**Point defects in crystals that contain platinum: distance to the site's neighbours and change in volume per atom**

For 6 point defects in crystals that contain platinum, the table gives the distance to the site's neighbours and change in volume per atom as calculated in MACE 0.3.16 at the MACE-MPA-0 level.

```
crystal      crystal structure                      defect  mean distance to neighbours (Å)  change in volume (%)
Pt4SbP7                     R3                    7.14% Sn                           2.5882                   2.7
Fe2CoNi3Pt2               C2/m                      25% Zn                           2.6312                   0.5
CoCuPt                    P3m1                    11.1% Ru                           2.6686                   0.8
PtRu2                      R32                      25% Ni                           2.6799                  −2.1
MnNi4Pd2Pt                P4mm  Ag-doped, cell of 32 atoms                           2.7002                   0.3
PtBi2                     P31m                    16.7% Pb                           2.9186                  −0.1
```

Compared pair by pair, the crystal whose change in volume per atom is larger usually has the smaller distance to the site's neighbours. CoCuPt with 11.1% Ru and Fe2CoNi3Pt2 with 25% Zn go against this tendency. CoCuPt with 11.1% Ru has the larger change in volume per atom (0.8 % against 0.5 %), yet its distance to the site's neighbours is larger: 2.6686 Å against 2.6312 Å.